The maximum gap near the Fermi level, change in volume per atom and distance to the site's neighbours shown here for 6 bromine-doped crystals come from r2SCAN+D3(BJ) calculations run in the unnamed plane-wave code.

| crystal | crystal structure | defect | max. gap near the Fermi level (eV) | change in volume (%) | mean distance to neighbours (Å) |
|---|---|---|---|---|---|
| BiI | C2/m | Br-doped, cell of 24 atoms | 1.03 | -1.0 | 2.945 |
| Bi2Te2S | R-3m | Br-doped, cell of 35 atoms | 0.54 | 0.4 | 3.092 |
| WMoS4 | P-3m1 | Br-doped, cell of 48 atoms | 0.68 | 0.4 | 2.643 |
| ZrSeS | C2/m | Br-doped, cell of 36 atoms | 1.01 | 0.6 | 2.835 |
| BeCl2 | Ibam | Br-doped, cell of 30 atoms | 6.78 | 1.4 | 2.183 |
| ZnS | R3m | Br-doped, cell of 30 atoms | 2.56 | 3.1 | 2.633 |

The change in volume per atom ranges from -1.0 % for Br-doped BiI up to 3.1 % for Br-doped ZnS. The distance to the site's neighbours and the change in volume per atom mostly move in opposite directions, so a larger distance to the site's neighbours usually means a smaller change in volume per atom. Compare Br-doped Bi2Te2S with Br-doped BiI. Although the distance to the site's neighbours of Br-doped Bi2Te2S is larger (3.092 Å against 2.945 Å), its change in volume per atom is larger, at 0.4 % against -1.0 %.